## Overview of effective hole mass and band gap in crystals of space group Pmm2 that contain oxygen

We ran PBE calculations in VASP for 7 crystals of space group Pmm2 that contain oxygen, and the table shows the resulting effective hole mass and band gap.

<table>
<tr><th>crystal</th><th>hole mass (mₑ)</th><th>band gap (eV)</th></tr>
<tr><td>CaHfSnPbO6</td><td>0.77</td><td>3.1</td></tr>
<tr><td>TaVO5</td><td>2.79</td><td>0.9</td></tr>
<tr><td>Zn5CdO6</td><td>0.24</td><td>0.4</td></tr>
<tr><td>Sr2TaBiO6</td><td>1.18</td><td>1.9</td></tr>
<tr><td>ZrHfTiSiO8</td><td>2.23</td><td>3.0</td></tr>
<tr><td>YTaPb2O6</td><td>0.73</td><td>2.1</td></tr>
<tr><td>ZrHf2MoO8</td><td>2.11</td><td>0.5</td></tr>
</table>

The largest band gap in this set belongs to CaHfSnPbO6 (3.1 eV). The smallest belongs to Zn5CdO6 (0.4 eV). Knowing the band gap of a crystal here tells you little about its effective hole mass. Calculations of this kind do not show whether all of these crystals can actually be made, and some of them exist only on paper.